### Titanium-doped crystals and their density of states near the Fermi level, distance to the site's neighbours, substitution energy and change in volume per atom

The table lists the density of states near the Fermi level, distance to the site's neighbours, substitution energy and change in volume per atom of 7 titanium-doped crystals, calculated with HSE06 in the unnamed plane-wave code.

```
crystal,crystal structure,defect,DOS within 0.4 eV of the Fermi level (states/eV per atom),mean distance to neighbours (Å),substitution energy (eV),change in volume (%)
V3Sn,Pm-3n,"Ti-doped, cell of 32 atoms",0.879,2.893,0.034,0.9
W2C,P-31m,"Ti-doped, cell of 27 atoms",0.408,2.100,-2.108,-0.1
NbIr,P4/mmm,"Ti-doped, cell of 32 atoms",0.661,2.797,-0.532,-0.2
Nb3Au2,I4/mmm,"Ti-doped, cell of 25 atoms",0.520,3.019,0.295,-0.3
WN,WC type,"Ti-doped, cell of 36 atoms",0.407,2.154,-4.772,-0.4
ZrHfSn,P-62m,"Ti-doped, cell of 27 atoms",0.433,2.773,0.047,-0.9
Hf2Ge,I4/mcm,"Ti-doped, cell of 24 atoms",0.302,3.185,0.358,-1.0
```

Ti-doped Hf2Ge shows the highest substitution energy, 0.358 eV. At the other end, Ti-doped WN has the lowest substitution energy, −4.772 eV. In most cases, the crystals with the larger distance to the site's neighbours also have the higher substitution energy. The tendency does not hold for Ti-doped V3Sn and Ti-doped ZrHfSn. Although Ti-doped V3Sn has a larger distance to the site's neighbours, 2.893 Å compared with 2.773 Å, its substitution energy of 0.034 eV is lower than the 0.047 eV of Ti-doped ZrHfSn. The defects considered are neutral. Defect energies are given for atoms exchanged with the pure elements.